For 9 crystals of space group Pnma, the maximum atomic spin moment, formation energy and band gap on the k-point mesh were calculated with PBE+U in VASP 6.6.1. The values are collected in the following table. Gaps under 0.1 eV are given as zero.

```
crystal    max. spin moment of an atom (μB)  formation energy (eV/atom)  gap on the k-point mesh (eV)
Ni2BO3F                                1.81                      -2.080                           3.4
Fe2SiO4                                3.75                      -2.304                           2.9
Na2VO3                                 1.05                      -2.274                           2.4
GdAgSiO4                               6.84                      -2.885                           1.9
MgCoSnO4                               2.72                      -2.023                           0.9
LiEuGdTe3                              6.89                      -1.622                           0.8
CsRbMn2O3                              4.42                      -1.633                           0.7
TiCoAgO4                               3.06                      -1.899                           0.7
LiEuP                                  6.73                      -1.006                           0.3
```

The largest band gap on the k-point mesh in the table belongs to Ni2BO3F (3.4 eV), the smallest to LiEuP (0.3 eV). Crystals with a larger band gap on the k-point mesh tend to have a lower formation energy. The comparison of Ni2BO3F with GdAgSiO4 departs from the trend: the band gap on the k-point mesh is 3.4 eV for Ni2BO3F and 1.9 eV for GdAgSiO4, but the formation energy is -2.080 eV/atom and -2.885 eV/atom, so Ni2BO3F has the higher value.